Table of elastic constant C12 and elastic constant C33 for crystals that contain gallium

Here are 10 crystals that contain gallium with their elastic constant C12 and elastic constant C33. The values were calculated with PBEsol, using GPAW 26.7.0. The mean atomic mass is fixed by the formula, so it is not something the calculations produced.

| crystal | C12 (GPa) | C33 (GPa) | mean atomic mass (u) |
|---|---|---|---|
| GaAlSb2 (P-4m2) | 22 | 81.7 | 85 |
| GaInSb2 (P-4m2) | 25 | 70.0 | 107 |
| LiGaSe2 (I-42d) | 27 | 52.7 | 59 |
| NaGaTe2 (I4/mcm) | 27 | 74.7 | 87 |
| Ga4InAs5 (I-4) | 42 | 103.1 | 77 |
| AlGaBAs3 (P3m1) | 45 | 196.6 | 55 |
| GaAuTe2 (I-42d) | 48 | 71.0 | 130 |
| GaInS3 (R32) | 83 | 134.7 | 56 |
| Ga2NiPt (P4/mmm) | 183 | 203.7 | 98 |
| Ga2FePt (P4/mmm) | 196 | 276.2 | 98 |

The elastic constant C12 is highest for Ga2FePt (196 GPa) and lowest for GaAlSb2 (22 GPa). On the whole, the elastic constant C33 goes up with the elastic constant C12: where the elastic constant C12 is higher, the elastic constant C33 is mostly higher too. Compare LiGaSe2 with GaAlSb2: the elastic constant C12 is 27 GPa for LiGaSe2 and 22 GPa for GaAlSb2, so LiGaSe2 has the higher elastic constant C12. Even so, its elastic constant C33 of 52.7 GPa is lower than the 81.7 GPa of GaAlSb2. GaAuTe2 and Ga4InAs5 go against the trend as well. The elastic constant C12 of GaAuTe2 is higher (48 GPa compared with 42 GPa), but its elastic constant C33 (71.0 GPa) is lower than that of Ga4InAs5 (103.1 GPa).